Calculated values of the formation energies are given below for 16 crystals of four elements. They were obtained with PBEsol, using GPAW. Unlike the other quantities, the mean atomic mass follows from the formula and is not a calculated result.

```json
[
  {"crystal": "ZrHfSi2O8", "structure": "Pm", "formation energy (eV/atom)": -3.012, "mean atomic mass (u)": 37.8},
  {"crystal": "Y2ZrPbO6", "structure": "I-42m", "formation energy (eV/atom)": -2.768, "mean atomic mass (u)": 57.2},
  {"crystal": "TiSi2SnO8", "structure": "P3", "formation energy (eV/atom)": -2.432, "mean atomic mass (u)": 29.2},
  {"crystal": "ZrNbPb2O6", "structure": "P4mm", "formation energy (eV/atom)": -2.272, "mean atomic mass (u)": 69.5},
  {"crystal": "Ba3MgSn4O12", "structure": "Pmm2", "formation energy (eV/atom)": -2.172, "mean atomic mass (u)": 55.2},
  {"crystal": "Cs2Mg2I3Cl3", "structure": "Pm", "formation energy (eV/atom)": -1.756, "mean atomic mass (u)": 80.1},
  {"crystal": "Zr7HfC2N6", "structure": "Pm", "formation energy (eV/atom)": -1.724, "mean atomic mass (u)": 57.8},
  {"crystal": "Cs2SnPbCl6", "structure": "P4/m", "formation energy (eV/atom)": -1.535, "mean atomic mass (u)": 80.4},
  {"crystal": "Al4CoNi2Rh", "structure": "Fmm2", "formation energy (eV/atom)": -0.723, "mean atomic mass (u)": 48.4},
  {"crystal": "Zr2TiWSi4", "structure": "Pm", "formation energy (eV/atom)": -0.686, "mean atomic mass (u)": 65.8},
  {"crystal": "HfNiSiGe", "structure": "Pmn2_1", "formation energy (eV/atom)": -0.501, "mean atomic mass (u)": 84.5},
  {"crystal": "Cd3TeSeS", "structure": "P3m1", "formation energy (eV/atom)": -0.496, "mean atomic mass (u)": 96.0},
  {"crystal": "Ge6TeSe3S2", "structure": "P1", "formation energy (eV/atom)": -0.228, "mean atomic mass (u)": 72.0},
  {"crystal": "Ti2TaAl2W3", "structure": "C2", "formation energy (eV/atom)": -0.123, "mean atomic mass (u)": 110.3},
  {"crystal": "Ti2Cu5AgMo2", "structure": "P4mm", "formation energy (eV/atom)": 0.060, "mean atomic mass (u)": 71.3},
  {"crystal": "CdSiTeC", "structure": "P3m1", "formation energy (eV/atom)": 0.673, "mean atomic mass (u)": 70.0}
]
```

Among the crystals listed, CdSiTeC has the highest formation energy, at 0.673 eV/atom, whereas the lowest formation energy, -3.012 eV/atom, belongs to ZrHfSi2O8. The mean atomic mass tends to be higher where the formation energy is higher.

An exception is provided by Al4CoNi2Rh and ZrNbPb2O6. The formation energy is higher for Al4CoNi2Rh, at -0.723 eV/atom compared with -2.272 eV/atom, yet the mean atomic mass of Al4CoNi2Rh is lower, at 48.4 u compared with 69.5 u. Of the crystals listed, 5 contain oxygen. Their mean formation energy is -2.531 eV/atom, against -0.640 eV/atom for the others.